This section collects Drude plasma energy and lattice parameter a for 9 crystals of space group Imm2. The values are results of PBE calculations carried out with VASP. Unlike the other columns, the mean atomic mass is taken from the formula and not from the calculations.

| crystal | mean atomic mass (u) | Drude plasma energy (eV) | a (Å) |
|---|---|---|---|
| TiAl3 | 32.2 | 5.04 | 2.89 |
| Al3Ni | 34.9 | 6.69 | 3.06 |
| Hf2TiCN2 | 74.1 | 6.08 | 3.17 |
| TaVWC3 | 75.3 | 6.14 | 3.08 |
| HfTi3 | 80.5 | 3.67 | 3.03 |
| ZrHf2CN2 | 81.4 | 6.90 | 3.25 |
| TaNbWC3 | 82.3 | 6.84 | 3.14 |
| LiAg3 | 82.6 | 7.58 | 2.94 |
| Rh3Ru | 102.5 | 6.75 | 2.72 |

When the crystals are compared pairwise, the one with the higher Drude plasma energy mostly has the higher mean atomic mass too. Not every pair follows the rule. For Al3Ni the Drude plasma energy is 6.69 eV and for HfTi3 it is 3.67 eV, yet the mean atomic mass of Al3Ni (34.9 u) is lower than that of HfTi3 (80.5 u).

A further exception appears for ZrHf2CN2 and Rh3Ru. Here ZrHf2CN2 has a higher Drude plasma energy, 6.90 eV compared with 6.75 eV, but a mean atomic mass that is lower, 81.4 u compared with 102.5 u. Among the entries, 3 contain titanium. Their mean Drude plasma energy is 4.93 eV, compared with 6.82 eV for the rest. The Drude plasma energy ranges from 3.67 eV for HfTi3 to 7.58 eV for LiAg3.